Computed density of states near the Fermi level and net spin moment per atom across crystals of space group P-3m1

The following table gathers 8 crystals of space group P-3m1, together with their density of states near the Fermi level and net spin moment per atom as calculated at the PBEsol level in GPAW 26.7.0. Before these calculations, all structures were relaxed with a different method, rev-vdW-DF2. Unlike the other columns, the mean atomic mass was not calculated but simply follows from the formula of each crystal.

| crystal | mean atomic mass (u) | DOS within 0.2 eV of the Fermi level (states/eV per atom) | net moment per atom (μB) |
|---|---|---|---|
| FeCl2 | 42.2 | 0.761 | 1.33 |
| VSnSe2S2 | 65.3 | 0.282 | 0.17 |
| Zr2VSe6 | 78.6 | 0.356 | 0.12 |
| VSn2Se6 | 84.7 | 0.388 | 0.13 |
| Hf2VSe6 | 98.0 | 0.304 | 0.12 |
| VPt2Se6 | 101.7 | 0.404 | 0.14 |
| CrTe2 | 102.4 | 0.504 | 0.81 |
| FeI2 | 103.2 | 1.458 | 1.33 |

A mean net spin moment per atom of 0.14 μB is found for the 5 crystals that contain selenium, against 1.16 μB for all the others. On the whole, the net spin moment per atom rises along with the density of states near the Fermi level: where the density of states near the Fermi level is higher, the net spin moment per atom is usually larger too. You can see an exception in Zr2VSe6 and VSnSe2S2: Zr2VSe6 has the higher density of states near the Fermi level of the two, 0.356 states/eV per atom compared with 0.282 states/eV per atom, and still its net spin moment per atom (0.12 μB) is smaller than that of VSnSe2S2 (0.17 μB).